The table lists maximum shift of a host atom, outward shift of the neighbours and defect formation energy for 6 germanium vacancies in crystals that contain nitrogen, all calculated with PET-OMat-S+D3(BJ) in UPET 0.3.1.

\begin{tabular}{lrrrrr}
\hline
crystal & crystal structure & defect & max. shift of a host atom (Å) & mean outward shift of neighbours (Å) & defect formation energy (eV) \\
\hline
Si3Ge3N8 & R3 & Ge vacancy, cell of 27 atoms & 0.13 & 0.0 & 8.172 \\
SiGeSnN4 & P2\_1/m & Ge vacancy, cell of 27 atoms & 0.19 & 0.0 & 9.068 \\
Ge3N4 & P31c & Ge vacancy (site 1 of 2), cell of 27 atoms & 0.32 & 0.0 & 8.787 \\
SiGe5N8 & Cc & Ge vacancy (site 3 of 5), cell of 27 atoms & 0.27 & 0.1 & 9.192 \\
Ge2SiN4 & I-42d & Ge vacancy, cell of 27 atoms & 0.13 & 0.1 & 8.218 \\
Si2GeN4 & Imma & Ge vacancy, cell of 27 atoms & 0.09 & 0.1 & 6.855 \\
\hline
\end{tabular}

On the whole, crystals with a higher defect formation energy also have a larger maximum shift of a host atom, though not without exception. Compare the Ge vacancy in SiGeSnN4 with the Ge vacancy in Ge3N4: the Ge vacancy in SiGeSnN4 has the higher defect formation energy (9.068 eV against 8.787 eV) but the smaller maximum shift of a host atom (0.19 Å against 0.32 Å). The largest maximum shift of a host atom in the table is that of the Ge vacancy in Ge3N4 (0.32 Å), the smallest that of the Ge vacancy in Si2GeN4 (0.09 Å). Neutral defects only, with energies taken relative to the pure elements as the source and sink of atoms.